## Table of lattice parameter a and density for crystals of space group Im-3m that contain scandium

The following table gives lattice parameter a and density for 6 crystals of space group Im-3m that contain scandium, as calculated by VASP 6.6.1 at the PBE level. The mean atomic mass listed for each crystal follows directly from its formula. Densities from PBE are usually slightly too low, because its volumes are slightly larger than measured.

| crystal | mean atomic mass (u) | a (Å) | density (g/cm³) |
|---|---|---|---|
| Cs3Sc | 110.9 | 8.488 | 2.410 |
| ScIn4 | 100.8 | 6.766 | 5.407 |
| ScSi6 | 30.5 | 6.641 | 2.418 |
| Sc4Ta | 72.2 | 6.512 | 4.338 |
| Sc4Mo | 55.2 | 6.363 | 3.554 |
| Sc4Zn | 49.0 | 6.349 | 3.182 |

Crystals with a higher mean atomic mass tend to have a larger lattice parameter a. One exception: mean atomic mass is 55.2 u for Sc4Mo and 30.5 u for ScSi6, while lattice parameter a is 6.363 Å for Sc4Mo and 6.641 Å for ScSi6, so the lattice parameter a of Sc4Mo is smaller despite its higher mean atomic mass. The largest lattice parameter a in the table is that of Cs3Sc (8.488 Å), the smallest that of Sc4Zn (6.349 Å).